For 19 films that contain phosphorus, the ionisation energy, minimum direct gap and electron affinity were calculated with r2SCAN using VASP, and the results are collected in the table below.

\begin{tabular}{lrrrrr}
\hline
crystal & crystal structure & film & ionisation energy (eV) & minimum direct gap (eV) & electron affinity (eV) \\
\hline
BaZn2P2(100) & I4/mmm & 4.0 Å & 3.6 & 1.6 & 2.027 \\
CaCuP(11-20) & P6\_3/mmc & 4.0 Å & 3.8 & 1.2 & 2.682 \\
B2PN(11-20) & R3m & 10.1 Å & 4.9 & 1.0 & 4.684 \\
Al2SbP(11-20) & P3m1 & 14.3 Å & 4.9 & 1.3 & 3.941 \\
GaInSbP(11-20) & P3m1 & 8.4 Å & 5.0 & 1.3 & 3.840 \\
CaZn2P2(10-11) & P-3m1 & 6.1 Å & 5.0 & 1.2 & 3.822 \\
GaIn2AsP2(010) & Imm2 & 6.1 Å & 5.1 & 1.1 & 4.302 \\
In3SbAsP(010) & Cm & 6.6 Å & 5.1 & 1.1 & 4.416 \\
HgP4(010) & P2\_1/c & 10.4 Å & 5.1 & 0.7 & 4.422 \\
Ga6As5P(010) & Cm & 6.0 Å & 5.3 & 0.9 & 4.779 \\
AlGa2As2P(010) & Cm & 7.9 Å & 5.5 & 1.7 & 4.046 \\
AlGa3As2P2(010) & Cm & 7.9 Å & 5.5 & 1.8 & 4.066 \\
Al7As5P2(110) & – & 14 Å, P at the surface & 5.6 & 1.7 & 4.435 \\
AlGa2P3(100) & C2 & 17.3 Å & 5.7 & 1.4 & 4.225 \\
MgGeP2(010) & Pna2\_1 & 8.2 Å & 5.7 & 1.8 & 4.051 \\
GaInP2(11-20) & R3m & 4.0 Å & 5.8 & 2.4 & 3.577 \\
Al2GaAsP2(11-20) & P3m1 & 7.8 Å & 5.8 & 1.8 & 4.168 \\
AlGa3P2N2(010) & Cm & 3.5 Å & 6.0 & 3.1 & 3.163 \\
Al2AsP(11-20) & R3m & 3.9 Å & 6.1 & 2.6 & 3.623 \\
\hline
\end{tabular}

On the whole, the minimum direct gap tends to rise with the ionisation energy. For Ga6As5P(010) and BaZn2P2(100) the pattern is reversed: Ga6As5P(010) has the higher ionisation energy (5.3 eV vs 3.6 eV) but the smaller minimum direct gap (0.9 eV vs 1.6 eV). A near-identical ionisation energy, 5.7 eV for AlGa2P3(100) and 5.8 eV for GaInP2(11-20), does not bring a similar minimum direct gap. The values are 1.4 eV and 2.4 eV.